Here we have 13 crystals of space group P4/nmm that contain sulfur, and for each one the table lists the band gap, lattice parameter a and density, which we calculated with rev-vdW-DF2 in VASP.

| crystal | band gap (eV) | a (Å) | density (g/cm³) |
|---|---|---|---|
| SrBiS2F | 0.781 | 4.0444 | 5.5 |
| Zn3Se2S | 1.568 | 4.0740 | 5.0 |
| FeCuSO | 0.000 | 3.8348 | 5.0 |
| Co3Se2S | 0.000 | 3.6049 | 6.0 |
| Cu3Se2S | 0.000 | 3.7318 | 5.8 |
| SnS | 0.284 | 4.8940 | 5.0 |
| Cd2SeS | 0.000 | 3.9533 | 6.4 |
| Fe3Se2S | 0.000 | 3.6254 | 5.7 |
| Bi2S2O | 0.906 | 3.9687 | 7.5 |
| Pb2SeS | 0.326 | 4.2867 | 7.8 |
| MgSn2S3 | 0.515 | 4.9226 | 3.8 |
| FeS | 0.000 | 3.5711 | 4.6 |
| GeSnS2 | 0.201 | 4.7583 | 4.5 |

The lattice parameter a spans from 3.5711 Å for FeS up to 4.9226 Å for MgSn2S3. If you sort by band gap, you'll see that the lattice parameter a mostly goes up along with it, so a larger band gap tends to come with a larger lattice parameter a. Against the trend, Bi2S2O has a larger band gap than SnS, 0.906 eV against 0.284 eV, and a lattice parameter a that is smaller, 3.9687 Å against 4.8940 Å. Averaged over the 3 crystals that contain tin, the lattice parameter a is 4.8583 Å, while the others come to 3.8695 Å.